The table covers 10 crystals with the half-Heusler structure. Its columns give the band gap and mean nearest-neighbour distance, as calculated with OFR2 in VASP. Unlike the other values, the mean atomic mass follows directly from the formula.

\begin{tabular}{lrrr}
\hline
crystal & band gap (eV) & mean nearest-neighbour distance (Å) & mean atomic mass (u) \\
\hline
NbCoSi & 0.96 & 2.4158 & 60 \\
NbCoGe & 1.22 & 2.4447 & 75 \\
TiAlAu & 0.80 & 2.6145 & 91 \\
InNiSn & 0.00 & 2.6577 & 97 \\
HfAlAu & 0.77 & 2.6880 & 134 \\
InAuPd & 0.00 & 2.7079 & 139 \\
ZrAlAu & 0.64 & 2.7090 & 105 \\
InCuSn & 0.00 & 2.7326 & 99 \\
LiInSn & 0.00 & 2.7871 & 80 \\
InAuSn & 0.00 & 2.8555 & 144 \\
\hline
\end{tabular}

Most crystals with a larger mean nearest-neighbour distance show a smaller band gap. ZrAlAu and InNiSn are an exception. ZrAlAu has the larger mean nearest-neighbour distance (2.7090 Å against 2.6577 Å). Yet its band gap is larger, at 0.64 eV against 0.00 eV. The mean nearest-neighbour distance is almost equal for InAuPd (2.7079 Å) and ZrAlAu (2.7090 Å). The band gap is not: 0.00 eV against 0.64 eV. Down the group, the mean nearest-neighbour distance changes direction: TiAlAu 2.6145 Å, ZrAlAu 2.7090 Å, HfAlAu 2.6880 Å.